The values in the following table, the mean nearest-neighbour distance and bulk modulus of 6 crystals with the fcc structure, were obtained from PBE+SOC calculations in SIESTA 5.4.2.

| crystal | mean nearest-neighbour distance (Å) | bulk modulus (GPa) |
|---|---|---|
| Mg | 3.1881 | 36 |
| Cd | 3.1553 | 49 |
| Sc | 3.2690 | 53 |
| Cu | 2.5587 | 146 |
| Pd | 2.7832 | 165 |
| Mn | 2.4799 | 289 |

Crystals with a larger mean nearest-neighbour distance tend to have a lower bulk modulus. Not every pair fits, however. Compared with Mg, Sc has the larger mean nearest-neighbour distance, 3.2690 Å against 3.1881 Å, and still its bulk modulus of 53 GPa is higher than the 36 GPa of Mg. The mean nearest-neighbour distance ranges from 2.4799 Å for Mn up to 3.2690 Å for Sc.